## Point defects in crystals that contain aluminium: maximum atomic spin moment and maximum gap near the Fermi level

For 11 point defects in crystals that contain aluminium, the maximum atomic spin moment and maximum gap near the Fermi level were calculated with LDA in GPAW, and the results are collected in the table. Structural relaxation was done beforehand with PBEsol, a different method from that of the calculations themselves.

| crystal | crystal structure | defect | max. spin moment of an atom (μB) | max. gap near the Fermi level (eV) |
|---|---|---|---|---|
| Al2O3 | C2/m | 8.33% N | 0.28 | 3.14 |
| LaAlO3 | Cmcm | Al vacancy (site 2 of 2), cell of 29 atoms | 0.40 | 4.00 |
| AlCl3 | – | 4.17% Se, sheet | 0.37 | 3.98 |
| AlGaO3 | R3c | Al vacancy, cell of 39 atoms | 0.24 | 3.66 |
| Al2AsP | R3m | Al vacancy (next to 1 As and 3 P), cell of 27 atoms | 0.07 | 1.24 |
| Al2Ga3P5 | R3m | P-on-Ga antisite (site 2 of 3), cell of 30 atoms | 0.00 | 0.72 |
| AlN | wurtzite | Cd-doped, cell of 36 atoms | 0.06 | 3.53 |
| Al2CdS4 | I-4 | Al vacancy (site 2 of 2), cell of 34 atoms | 0.31 | 2.20 |
| ScAl2GaO6 | R3 | Ge-doped, cell of 40 atoms | 0.23 | 2.88 |
| AlBN2 | Pm | N interstitial, cell of 33 atoms | 0.17 | 1.61 |
| LiAlO2 | P4_12_12 | Sn-doped, cell of 32 atoms | 0.17 | 2.88 |

The largest maximum atomic spin moment in the table belongs to the Al vacancy in LaAlO3 (0.40 μB), the smallest to the P-on-Ga antisite in Al2Ga3P5 (0.00 μB). On the whole, the maximum gap near the Fermi level and the maximum atomic spin moment rise together: where the maximum gap near the Fermi level is larger, the maximum atomic spin moment is mostly larger too. Cd-doped AlN and the Al vacancy in Al2CdS4 go against this tendency. The maximum gap near the Fermi level of Cd-doped AlN is larger (3.53 eV against 2.20 eV), while its maximum atomic spin moment is smaller: 0.06 μB against 0.31 μB.